Mean nearest-neighbour distance, lattice parameter c and density of crystals of space group I-42d that contain arsenic

Here are the mean nearest-neighbour distance, lattice parameter c and density of 7 crystals of space group I-42d that contain arsenic, as obtained from MS2 calculations with GPAW. The mean atomic mass column needs no calculation, since it is fixed by the formula.

\begin{tabular}{lrrrr}
\hline
crystal & mean nearest-neighbour distance (Å) & c (Å) & mean atomic mass (u) & density (g/cm³) \\
\hline
CdGeAs2 & 2.490 & 11.296 & 83.7 & 5.56 \\
CdSiAs2 & 2.431 & 10.951 & 72.6 & 5.08 \\
MgGeAs2 & 2.482 & 11.122 & 61.7 & 4.15 \\
ZnSiAs2 & 2.384 & 10.922 & 60.8 & 4.73 \\
BeGeAs2 & 2.297 & 10.833 & 57.9 & 4.88 \\
MgSiAs2 & 2.425 & 10.719 & 50.6 & 3.58 \\
BeSiAs2 & 2.280 & 10.641 & 46.7 & 4.11 \\
\hline
\end{tabular}

CdGeAs2 has the largest lattice parameter c in the table at 11.296 Å, and BeSiAs2 the smallest lattice parameter c at 10.641 Å. There is a tendency for the lattice parameter c to be larger where the mean atomic mass is higher. Compare CdSiAs2 with MgGeAs2: at 72.6 u against 61.7 u, the mean atomic mass of CdSiAs2 is higher, while its lattice parameter c of 10.951 Å is smaller than the 11.122 Å of MgGeAs2. The mean lattice parameter c is 11.084 Å among the 3 crystals that contain germanium and 10.808 Å among the others.